Using SIESTA at the optB88-vdW level, we calculated the electron affinity, ionisation energy and minimum direct gap of 7 films with (010) faces. The results are tabulated below. The crystal structures were relaxed beforehand with r2SCAN.

```
crystal	crystal structure	film	electron affinity (eV)	ionisation energy (eV)	minimum direct gap (eV)
MgZnO2(010)	Pmc2_1	11.2 Å	3.2	5.1	1.9
Cd5Se2S3(010)	Cm	6.3 Å	4.1	5.8	1.8
GaIn3Sb2As2(010)	Cm	8.8 Å	4.0	4.8	0.8
Ge2Sb2Te5(010)	Cm	6.0 Å	3.9	4.6	0.7
Al4CO4(010)	Cmc2_1	8.6 Å	5.2	5.7	0.5
SnPb4Te2S3(010)	I4mm	9.3 Å	3.7	4.2	0.5
Sc3AlN4(010)	C2/m	4.6 Å	3.1	3.5	0.4
```

The ionisation energy and the electron affinity broadly move together: crystals with a higher ionisation energy mostly show a larger electron affinity. The tendency does not hold for MgZnO2(010) and Ge2Sb2Te5(010). The ionisation energy is 5.1 eV for MgZnO2(010) and 4.6 eV for Ge2Sb2Te5(010), while the electron affinity is 3.2 eV and 3.9 eV respectively, so the electron affinity of MgZnO2(010) is smaller. In terms of electron affinity, the extremes are Al4CO4(010) (5.2 eV) and Sc3AlN4(010) (3.1 eV).